### Calculated mean nearest-neighbour distance and band gap of single layers

The table lists mean nearest-neighbour distance and band gap for 20 single layers. All values were obtained from r2SCAN+D3(BJ) calculations in the unnamed plane-wave code.

```
crystal,mean nearest-neighbour distance (Å),band gap (eV)
Au2SO4,1.645,2.110
NaTiWO4,2.060,0.000
Cu2WP2Cl2,2.266,0.936
SiSeS,2.369,1.040
ReW2MoS8,2.391,0.000
ZnIn2S4,2.408,0.000
TiPt2Se3S3,2.447,0.338
TiSeS,2.458,0.000
TiPBr,2.495,1.593
Ga3In3TeSe5,2.522,2.078
Ga2AsI,2.528,0.261
TaMo3Se8,2.534,0.000
ZnSnSe2,2.546,1.541
CuTe,2.585,0.000
GaIn5Se6,2.593,1.975
In2Se3,2.595,1.694
InSe,2.644,2.038
ZrHfTe2Se2,2.745,0.000
HfTe2I2,2.838,1.401
BiSb5Te9,3.023,0.943
```

Across the set, mean nearest-neighbour distance spans 1.645 Å (Au2SO4) to 3.023 Å (BiSb5Te9). Within this table, band gap gives little indication of mean nearest-neighbour distance.